### Worked example: net spin moment per atom, lattice parameter a and formation energy of crystals of space group P4/mmm that contain oxygen

The table below lists the calculated net spin moment per atom, lattice parameter a and formation energy of 7 crystals of space group P4/mmm that contain oxygen, obtained with WC in SIESTA 5.4.2.

```
crystal,net moment per atom (μB),a (Å),formation energy (eV/atom)
TiCrPb2O6,0.2,3.88,-2.09
TiMnPb2O6,0.3,3.90,-2.03
Sr2TaFeO6,0.4,3.92,-2.90
Sr2CoNiO5,0.4,5.43,-2.02
Ba2CoNiO5,0.5,5.54,-1.94
Sr2MnCoO5,0.6,5.40,-2.27
Ba2MnCoO5,0.7,5.51,-2.20
```

As a rule, though not without exceptions, a larger net spin moment per atom goes together with a larger lattice parameter a in this table. Against the tendency, Sr2MnCoO5 combines a larger net spin moment per atom than Sr2CoNiO5 (0.6 μB against 0.4 μB) with a lattice parameter a that is smaller (5.40 Å against 5.43 Å). The 4 crystals that contain cobalt have a mean net spin moment per atom of 0.6 μB. The others average 0.3 μB.